# Calculated band gap and formation energy of crystals of space group P4/mmm that contain fluorine

The values in the table are not measured but calculated: band gap and formation energy for 6 crystals of space group P4/mmm that contain fluorine, obtained with PBEsol in VASP 6.6.1. No calculation is needed for the mean atomic mass, which is determined by the formula alone.

```
crystal    band gap (eV)  formation energy (eV/atom)  mean atomic mass (u)
ScH2F              2.002                      −1.423                 16.49
YH2F               2.302                      −1.502                 27.48
BaSrLi2F6          6.609                      −3.510                 35.28
LaH2F              1.945                      −1.416                 39.98
K2CuBiF6           0.000                      −2.175                 46.47
W2F5               0.000                      −1.276                 66.10
```

Going down the group, the band gap does not change in one direction only: ScH2F 2.002 eV, YH2F 2.302 eV, LaH2F 1.945 eV. Here the mean atomic mass and the band gap tend to move in opposite directions. Not every pair follows this. Although BaSrLi2F6 has a higher mean atomic mass than ScH2F (35.28 u against 16.49 u), its band gap is larger (6.609 eV against 2.002 eV).